This section reports band gaps of 6 crystals that contain tellurium, computed with HSE03 in the unnamed plane-wave code. The crystal structures had been relaxed with r2SCAN+rVV10 before these calculations. The mean atomic mass is not a calculated quantity. It follows directly from the chemical formula.

| crystal | structure | mean atomic mass (u) | band gap (eV) |
|---|---|---|---|
| ReTe2 | P6_3/mmc | 147.1 | 0.00 |
| MoTe2 | P6_3/mmc | 117.0 | 1.05 |
| W2Mo2Te5Se2S | Cm | 115.6 | 1.01 |
| VTe2 | P6_3/mmc | 102.0 | 0.20 |
| Sc2GeTe4 | R3m | 96.1 | 0.00 |
| Mo4Te5S3 | Cm | 93.2 | 0.82 |

The band gap and the mean atomic mass show no consistent trend with respect to each other here. The mean band gap is 0.96 eV over the 3 crystals that contain molybdenum and 0.07 eV over all other entries.